### Elastic constant C11 and Poisson's ratio of crystals that contain sulfur

UPET calculations with PET-OMAD-S gave the elastic constant C11 and Poisson's ratio of the 8 crystals that contain sulfur in the table.

| crystal | C11 (GPa) | Poisson's ratio |
|---|---|---|
| MgS (rock salt) | 144.8 | 0.1970 |
| BeS (zinc blende) | 151.3 | 0.2244 |
| GaCu2BS4 (I-4) | 138.1 | 0.3007 |
| SnPb2SeS2 (I4/mmm) | 84.6 | 0.3038 |
| Zn4CdSe4S (R3m) | 98.8 | 0.3196 |
| Mg2Zn3TeS4 (R3m) | 90.5 | 0.3398 |
| MgPb2SeS2 (I4/mmm) | 87.2 | 0.3548 |
| CuAgHgPbS4 (I-4) | 73.3 | 0.3788 |

No crystal in the table exceeds CuAgHgPbS4 in Poisson's ratio (0.3788), and none falls below MgS (0.1970). In this table, a higher Poisson's ratio usually comes with a lower elastic constant C11. The tendency fails for Mg2Zn3TeS4 compared with SnPb2SeS2. Its Poisson's ratio is higher (0.3398 against 0.3038), but its elastic constant C11 is higher (90.5 GPa against 84.6 GPa). Crystals that contain lead (3 in the table) average 0.3458 in Poisson's ratio, while the others average 0.2763. Although GaCu2BS4 and SnPb2SeS2 almost match in Poisson's ratio, at 0.3007 and 0.3038, their elastic constants C11 differ clearly, at 138.1 GPa and 84.6 GPa.